Collected below are the minimum direct gap, density and mean nearest-neighbour distance of 7 crystals that contain lithium, obtained from revPBE+D3(BJ) calculations carried out with CP2K 2026.2. As for the mean atomic mass, it follows from the formula alone and is not a product of the calculations.

```
crystal	minimum direct gap (eV)	density (g/cm³)	mean atomic mass (u)	mean nearest-neighbour distance (Å)
LiHF2 (R-3m)	8.5	2.2	11.5	1.3732
LiCl (rock salt)	7.0	2.3	21.2	2.4986
LiBr (rock salt)	5.4	3.8	43.4	2.6748
K5LiSe3 (P-62m)	1.6	2.4	48.8	2.9149
Cs2LiInCl6 (P4/mmm)	0.9	3.4	60.0	2.7383
LiGaS2 (R3m)	0.9	3.1	35.2	2.2379
Cs2LiBiBr6 (P4/mmm)	0.4	4.4	96.1	2.9891
```

The mean nearest-neighbour distance ranges from 1.3732 Å for LiHF2 to 2.9891 Å for Cs2LiBiBr6. Crystals with a higher mean atomic mass tend to have a larger mean nearest-neighbour distance as well. A comparison of Cs2LiInCl6 with K5LiSe3 runs the other way. With 60.0 u against 48.8 u, the mean atomic mass of Cs2LiInCl6 is higher, while its mean nearest-neighbour distance, 2.7383 Å against 2.9149 Å, is smaller.